This table holds calculated minimum optical phonon frequency, shear modulus and volume per atom for 9 crystals of space group Amm2. The calculations used MACE-MPA-0 as implemented in MACE.

| crystal | min. optical phonon at Γ (cm⁻¹) | shear modulus (GPa) | volume per atom (Å³) |
|---|---|---|---|
| TaVN2 | 92 | 124 | 9.9 |
| TiWMoSi3 | 97 | 111 | 14.2 |
| Zr2HfTiSi8 | 120 | 101 | 16.0 |
| PtRu3Si2Ge2 | 64 | 70 | 14.3 |
| Sr2ScTaO6 | 54 | 69 | 13.8 |
| YbScSi2 | 134 | 50 | 20.2 |
| ScNbPb2O6 | 42 | 44 | 14.5 |
| LuYInNi2 | 78 | 37 | 20.1 |
| La2TiFeO6 | 31 | 14 | 20.8 |

The highest shear modulus belongs to TaVN2, at 124 GPa. The lowest shear modulus belongs to La2TiFeO6, at 14 GPa. Where the shear modulus is higher, the volume per atom is usually smaller.

Compare Zr2HfTiSi8 and Sr2ScTaO6: shear modulus 101 GPa against 69 GPa, volume per atom 16.0 Å³ against 13.8 Å³. Despite the higher shear modulus, Zr2HfTiSi8 has the larger volume per atom. Of the listed crystals, 3 contain oxygen. Their mean shear modulus is 42 GPa, against 82 GPa for the remainder.

The results do not establish that every crystal can be made. Some of them exist only on paper.